### Crystals that contain carbon: effective electron mass and band gap

The following table covers 15 crystals that contain carbon and gives their effective electron mass and band gap as calculated with LAK in VASP. We relax all structures with PBEsol before these calculations.

```
crystal            electron mass (mₑ)  band gap (eV)
SiCO4 (Cc)                       0.53          7.515
Si2CO6 (C2)                      0.50          7.072
LiCO2 (P2_1/c)                   2.51          3.841
MnCO3 (R-3c)                     1.29          3.471
NiCO3 (R-3c)                     3.68          3.342
SiC (P6_3mc)                     0.43          2.793
LiAgCO3 (Cc)                     0.63          2.695
Si3Ge2PbC6 (P31m)                0.45          2.343
CoCO3 (R-3c)                     2.44          1.630
HfSiC2 (P6_3mc)                  0.56          1.585
LiAgCS3 (Cc)                     1.97          1.333
LiAgSe3C (Cc)                    1.82          1.106
TiSiC2 (P-4m2)                   0.53          1.080
LiSe2C (P2_1/c)                  0.75          0.952
Si5Ge5PbC (Cm)                   0.10          0.346
```

The effective electron mass ranges from 0.10 mₑ for Si5Ge5PbC up to 3.68 mₑ for NiCO3. We see no clear trend linking the effective electron mass to the band gap in these data. The mean effective electron mass is 0.44 mₑ over the 7 crystals that contain silicon and 1.89 mₑ over the others.